### Computed elastic constant C12, formation energy and degree of spin polarisation near the Fermi level of selected crystals that contain molybdenum

The data set contains 6 crystals that contain molybdenum. For each, the elastic constant C12, formation energy and degree of spin polarisation near the Fermi level were calculated with PBE, using the unnamed code.

\begin{tabular}{lrrrr}
\hline
crystal & structure & C12 (GPa) & formation energy (eV/atom) & degree of spin polarisation (\%) \\
\hline
Hf2TiMo & Heusler & 110 & 0.0479 & 22.6 \\
TiCo2Mo & Heusler & 167 & -0.0865 & 43.1 \\
K2IrMoO6 & P4/mmm & 127 & -1.5105 & 9.2 \\
Ba2MoGeO6 & P4/mmm & 77 & -2.2230 & 24.2 \\
Cs2ZnMoF6 & Fm-3m & 9 & -2.2916 & 100.0 \\
Cs2CdMoF6 & Fm-3m & 8 & -2.3158 & 100.0 \\
\hline
\end{tabular}

Of the crystals listed, TiCo2Mo has the highest elastic constant C12 (167 GPa) and Cs2CdMoF6 the lowest (8 GPa). In general, a higher elastic constant C12 is accompanied by a higher formation energy, with some exceptions. TiCo2Mo and Hf2TiMo run against the tendency: with an elastic constant C12 of 167 GPa against 110 GPa, TiCo2Mo has the higher elastic constant C12, whereas its formation energy, −0.0865 eV/atom against 0.0479 eV/atom, is lower.